Table of elastic constant C13, maximum zone-centre phonon frequency without LO shift and volume per atom for crystals that contain rhenium

This table records the elastic constant C13, maximum zone-centre phonon frequency without LO shift and volume per atom calculated for 6 crystals that contain rhenium. MACE 0.3.16 was used with MACE-MPA-0 throughout.

| crystal | structure | C13 (GPa) | max. phonon at Γ, no LO shift (cm⁻¹) | volume per atom (Å³) |
|---|---|---|---|---|
| TiFeNiRe | P4mm | 159.2 | 223 | 13.1 |
| VReB4 | P-6m2 | 108.5 | 652 | 8.9 |
| Cr3ReSi4 | R3 | 138.5 | 428 | 13.0 |
| Na2ReMoO6 | R-3 | 83.1 | 638 | 12.0 |
| TaCoRe | P3m1 | 173.9 | 161 | 14.9 |
| Mn3Zn4Re | P4/mmm | 112.3 | 246 | 13.9 |

In most cases, a higher elastic constant C13 went with a lower maximum zone-centre phonon frequency without LO shift. The tendency did not hold for VReB4 and Na2ReMoO6. VReB4 had an elastic constant C13 of 108.5 GPa and a maximum zone-centre phonon frequency without LO shift of 652 cm⁻¹, while Na2ReMoO6 had 83.1 GPa and 638 cm⁻¹, so the higher elastic constant C13 came with the higher maximum zone-centre phonon frequency without LO shift.